Listed below are 9 crystals that contain silicon with their density, volume per atom and degree of spin polarisation near the Fermi level, each worked out in VASP with r2SCAN.

| crystal | density (g/cm³) | volume per atom (Å³) | degree of spin polarisation (%) |
|---|---|---|---|
| TiSi2 (fluorite) | 3.3 | 17.351 | 31 |
| VSi4C5 (R3m) | 3.5 | 10.628 | 79 |
| NdZn2Si2 (I4/mmm) | 6.1 | 17.973 | 55 |
| PdMoSi (half-Heusler) | 7.4 | 17.146 | 92 |
| MnAg2Si (Heusler) | 7.7 | 16.098 | 20 |
| Nb3Co3Si2Ge (P-6) | 8.0 | 13.555 | 15 |
| GdRu2Si2 (I4/mmm) | 8.2 | 16.779 | 10 |
| Fe4Co2SiGe (P-4m2) | 8.2 | 11.144 | 28 |
| MnPtSi (half-Heusler) | 9.3 | 16.491 | 3 |

On the whole, crystals with a higher degree of spin polarisation near the Fermi level have a lower density, though not every pair follows this. Not every crystal fits, though. PdMoSi has a higher degree of spin polarisation near the Fermi level than TiSi2 (92 % against 31 %), yet a higher density (7.4 g/cm³ against 3.3 g/cm³). The degree of spin polarisation near the Fermi level ranges from 3 % for MnPtSi up to 92 % for PdMoSi.